For 11 crystals that contain magnesium, the table gives the mean nearest-neighbour distance, effective hole mass and density as calculated with r2SCAN+rVV10 in VASP.

| crystal | structure | mean nearest-neighbour distance (Å) | hole mass (mₑ) | density (g/cm³) |
|---|---|---|---|---|
| MgHfGe2O5 | P3m1 | 2.008 | 4.3 | 5.3 |
| La2MgO4 | I4/mmm | 2.127 | 1.8 | 6.5 |
| Mg2TiSiO6 | R3 | 1.852 | 1.6 | 3.9 |
| Mg4HfN4 | P-43m | 2.094 | 1.2 | 4.8 |
| MgPbO2 | P4/nmm | 2.146 | 1.0 | 6.2 |
| MgO | rock salt | 2.093 | 0.9 | 3.6 |
| MgPbS2 | R3m | 2.534 | 0.7 | 4.4 |
| Mg2TeS | P-4m2 | 2.556 | 0.6 | 3.2 |
| Mg2ZnCdSeS3 | Cm | 2.411 | 0.5 | 3.6 |
| MgTe | wurtzite | 2.787 | 0.5 | 3.8 |
| LiMgAs | half-Heusler | 2.662 | 0.3 | 3.0 |

On the whole, the crystals with the higher density also have the larger effective hole mass. Compare MgPbO2 and Mg2TiSiO6. The density of MgPbO2 is higher, 6.2 g/cm³ against 3.9 g/cm³, but its effective hole mass is smaller: 1.0 mₑ against 1.6 mₑ. The density is highest for La2MgO4 and lowest for LiMgAs: 6.5 g/cm³ against 3.0 g/cm³. If we take the 5 crystals that contain oxygen, their density averages 5.1 g/cm³. The rest average 3.8 g/cm³.